For 9 crystals that contain tellurium I computed the effective hole mass and band gap with GLLB-SC in GPAW, and the results are collected in the table below. The crystal structures were relaxed beforehand with rVV10.

| crystal | hole mass (mₑ) | band gap (eV) |
|---|---|---|
| GeBi3SbTe7 (P3m1) | 0.110 | 0.73 |
| Sn3Pb3Te3SeS2 (Cm) | 0.134 | 0.74 |
| ScGe2SbTe5 (P3m1) | 0.170 | 0.76 |
| Ga4TeSe3 (P3m1) | 0.195 | 0.78 |
| W4Te7Se (Pm) | 0.517 | 1.09 |
| WMoTe4 (P-6m2) | 0.526 | 1.12 |
| Ge2Sn2Te3S3 (P2_1) | 0.651 | 0.63 |
| GeBiSbTe4 (R3m) | 0.746 | 0.60 |
| Mo4Te7Se (Pm) | 1.902 | 1.06 |

Mo4Te7Se has the largest effective hole mass in the table at 1.902 mₑ, while GeBi3SbTe7 has the smallest at 0.110 mₑ. In this table the effective hole mass and the band gap show no clear relation to each other.